Lattice parameter a, density and band gap of crystals with the cubic perovskite structure

Below are lattice parameter a, density and band gap of 14 crystals with the cubic perovskite structure. All values were calculated in SIESTA 5.4.2 with WC.

| crystal | a (Å) | density (g/cm³) | band gap (eV) |
|---|---|---|---|
| CsCdF3 | 4.4326 | 5.764 | 3.3 |
| BaZrO3 | 4.1898 | 6.244 | 3.1 |
| BaZrS3 | 4.9752 | 4.379 | 0.3 |
| CsSnBr3 | 5.7610 | 4.267 | 0.2 |
| SrVO3 | 3.8157 | 5.576 | 0.0 |
| BaGeO3 | 3.9450 | 6.977 | 0.0 |
| ScAgO3 | 3.9736 | 5.315 | 0.0 |
| LaCoO3 | 3.7910 | 7.493 | 0.0 |
| BaZrSe3 | 5.1986 | 5.501 | 0.0 |
| MgAuF3 | 3.9404 | 7.552 | 0.0 |
| BaMoO3 | 4.0254 | 7.161 | 0.0 |
| LaMnO3 | 3.8509 | 7.032 | 0.0 |
| AlAgO3 | 3.9603 | 4.888 | 0.0 |
| LaCuO3 | 3.8271 | 7.419 | 0.0 |

- As the density rises, the lattice parameter a mostly falls.
- The trend does not hold for BaMoO3 and SrVO3. BaMoO3 has the higher density, 7.161 g/cm³ against 5.576 g/cm³, but its lattice parameter a is larger, 4.0254 Å against 3.8157 Å.
- Along BaZrO3 4.1898 Å, BaZrS3 4.9752 Å, BaZrSe3 5.1986 Å, where one element descends its group, the lattice parameter a rises steadily.